For 6 crystals of space group Pmn2_1 that contain sulfur, the band gaps were calculated with PBE0@PBE, using GPAW 26.7.0, and are collected in the following table. Structural relaxation had been carried out beforehand with PBEsol. The mean atomic mass is not a result of the calculations but follows directly from the formula.

| crystal | band gap (eV) | mean atomic mass (u) |
|---|---|---|
| CdSO4 | 6.0 | 34.74 |
| Li2CdSnS4 | 3.7 | 46.66 |
| LiGaS2 | 3.3 | 35.20 |
| ZnHgS2 | 2.2 | 82.52 |
| CdSe4S | 2.1 | 76.73 |
| OsSnS | 1.6 | 113.67 |

The mean atomic mass and the band gap broadly run in opposite directions: the crystals with a higher mean atomic mass mostly have a smaller band gap. Against this tendency, Li2CdSnS4 has a higher mean atomic mass than LiGaS2 (46.66 u against 35.20 u) and still a larger band gap (3.7 eV against 3.3 eV). The band gap is largest for CdSO4 (6.0 eV) and smallest for OsSnS (1.6 eV).